### Longitudinal speed of sound, maximum zone-centre phonon frequency without LO shift and lattice parameter a for a set of crystals of the Cu3Au type

For each of 10 crystals of the Cu3Au type, the table lists the longitudinal speed of sound, maximum zone-centre phonon frequency without LO shift and lattice parameter a. These are computed values, obtained with r2SCAN as implemented in VASP 6.6.1.

| crystal | longitudinal speed of sound (km/s) | max. phonon at Γ, no LO shift (cm⁻¹) | a (Å) |
|---|---|---|---|
| LaGe3 | 4.33 | 178 | 4.44 |
| YAl3 | 6.85 | 303 | 4.24 |
| ThPt3 | 3.73 | 140 | 4.22 |
| AuPt3 | 3.90 | 180 | 3.99 |
| AuPd3 | 4.20 | 199 | 3.97 |
| ScIr3 | 5.02 | 261 | 3.93 |
| AuRh3 | 5.00 | 207 | 3.89 |
| Cu3Au | 4.38 | 221 | 3.74 |
| Cu3Ag | 4.70 | 229 | 3.73 |
| FeCo3 | 5.78 | 313 | 3.54 |

In most cases, the crystals with a higher maximum zone-centre phonon frequency without LO shift are also those with a higher longitudinal speed of sound. Compare AuPt3 with LaGe3. The maximum zone-centre phonon frequency without LO shift of AuPt3 is higher (180 cm⁻¹ against 178 cm⁻¹), while its longitudinal speed of sound is lower (3.90 km/s against 4.33 km/s), contrary to the tendency.